**Band gaps of crystals of two elements**

For 8 crystals of two elements, the band gaps were calculated with LDA in Elk, and the table gathers the results. The atomic positions and cell shapes were taken from rev-vdW-DF2 relaxations done beforehand. The mean atomic mass is not a calculated result. It follows directly from the chemical formula.

```json
[
  {"crystal": "MoSe2 (CdI2 type)", "band gap (eV)": 0.00, "mean atomic mass (u)": 85},
  {"crystal": "Ge2Sn (I4/mmm)", "band gap (eV)": 0.00, "mean atomic mass (u)": 88},
  {"crystal": "SnSe (P4/nmm)", "band gap (eV)": 0.00, "mean atomic mass (u)": 99},
  {"crystal": "GeSe2 (CdI2 type)", "band gap (eV)": 0.00, "mean atomic mass (u)": 77},
  {"crystal": "SnSe2 (CdI2 type)", "band gap (eV)": 0.24, "mean atomic mass (u)": 92},
  {"crystal": "SiSe2 (CdI2 type)", "band gap (eV)": 0.25, "mean atomic mass (u)": 62},
  {"crystal": "SiSe2 (I-42d)", "band gap (eV)": 2.08, "mean atomic mass (u)": 62},
  {"crystal": "CdCl2 (R-3m)", "band gap (eV)": 3.07, "mean atomic mass (u)": 61}
]
```

- No simple trend in band gap appears down the group: SiSe2 (CdI2 type) 0.25 eV, GeSe2 0.00 eV, SnSe2 0.24 eV.
- Sorting the table by band gap reveals a broad trend: crystals with a larger band gap mostly have a lower mean atomic mass.
- The rule does not hold for every pair. SnSe2 has a larger band gap than GeSe2 (0.24 eV against 0.00 eV), yet a higher mean atomic mass (92 u against 77 u).